Density of states near the Fermi level, degree of spin polarisation near the Fermi level and net spin moment per atom of crystals that contain manganese

Collected here are 10 crystals that contain manganese together with their density of states near the Fermi level, degree of spin polarisation near the Fermi level and net spin moment per atom, as calculated in VASP 6.6.1 with PBE.

\begin{tabular}{lrrrr}
\hline
crystal & structure & DOS within 0.2 eV of the Fermi level (states/eV per atom) & degree of spin polarisation (\%) & net moment per atom (μB) \\
\hline
Ba2MnHgS4 & P4/mmm & 0.2 & 71.16 & 0.53 \\
MnAlAu2 & Heusler & 0.4 & 28.23 & 0.97 \\
MnAl2W & P4/mmm & 0.6 & 5.47 & 0.63 \\
Mn2AlInCo4 & R-3m & 0.7 & 52.93 & 1.04 \\
Mn3AsC & Pm-3m & 0.9 & 19.48 & 0.59 \\
MnN & wurtzite & 0.9 & 28.73 & 0.72 \\
BaMnPb2 & I4/mmm & 0.9 & 3.15 & 0.94 \\
Mn3Co3Sn2 & Amm2 & 1.1 & 37.76 & 1.44 \\
MnCoNi4Pt2 & Pmm2 & 1.1 & 61.01 & 1.12 \\
Mn6ZnGe & P4/mmm & 1.2 & 35.69 & 1.29 \\
\hline
\end{tabular}

Crystals with a larger net spin moment per atom tend to have a higher density of states near the Fermi level as well. One exception is MnAlAu2, which has a larger net spin moment per atom than Mn3AsC (0.97 μB against 0.59 μB) but a lower density of states near the Fermi level (0.4 states/eV per atom against 0.9 states/eV per atom). If we separate the 3 crystals that contain aluminium from the rest, their mean density of states near the Fermi level is 0.6 states/eV per atom, compared with 0.9 states/eV per atom for the rest. Among these crystals, Ba2MnHgS4 has the lowest density of states near the Fermi level, 0.2 states/eV per atom, and Mn6ZnGe the highest, 1.2 states/eV per atom.